The table below lists the work function and mean nearest-neighbour distance of 10 films with (311) faces. I calculated all values with r2SCAN in the unnamed code.

<table>
<tr><th>crystal</th><th>crystal structure</th><th>film</th><th>work function (eV)</th><th>mean nearest-neighbour distance (Å)</th></tr>
<tr><td>InPt3(311)</td><td>Cu3Au type</td><td>7.2 Å</td><td>4.9</td><td>2.716</td></tr>
<tr><td>CuAu3(311)</td><td>Cu3Au type</td><td>3.6 Å</td><td>4.8</td><td>2.660</td></tr>
<tr><td>Mg2Ge(311)</td><td>antifluorite</td><td>5.8 Å</td><td>4.3</td><td>2.560</td></tr>
<tr><td>Fe3Pt(311)</td><td>Cu3Au type</td><td>5.5 Å</td><td>4.3</td><td>2.518</td></tr>
<tr><td>VIr3(311)</td><td>Cu3Au type</td><td>4.6 Å</td><td>5.0</td><td>2.514</td></tr>
<tr><td>GaFe3(311)</td><td>Cu3Au type</td><td>5.4 Å</td><td>4.3</td><td>2.477</td></tr>
<tr><td>Al3NiPt2(311)</td><td>–</td><td>7 Å, Ni at the surface</td><td>4.2</td><td>2.462</td></tr>
<tr><td>Co3Rh(311)</td><td>Cu3Au type</td><td>4.3 Å</td><td>4.7</td><td>2.392</td></tr>
<tr><td>Ni3Ge(311)</td><td>Cu3Au type</td><td>4.3 Å</td><td>4.8</td><td>2.340</td></tr>
<tr><td>Ni3Si(311)</td><td>Cu3Au type</td><td>5.2 Å</td><td>4.7</td><td>2.305</td></tr>
</table>

I find no clear connection between mean nearest-neighbour distance and work function among these crystals. Of all entries, VIr3(311) has the largest work function, at 5.0 eV, and Al3NiPt2(311) the smallest, at 4.2 eV.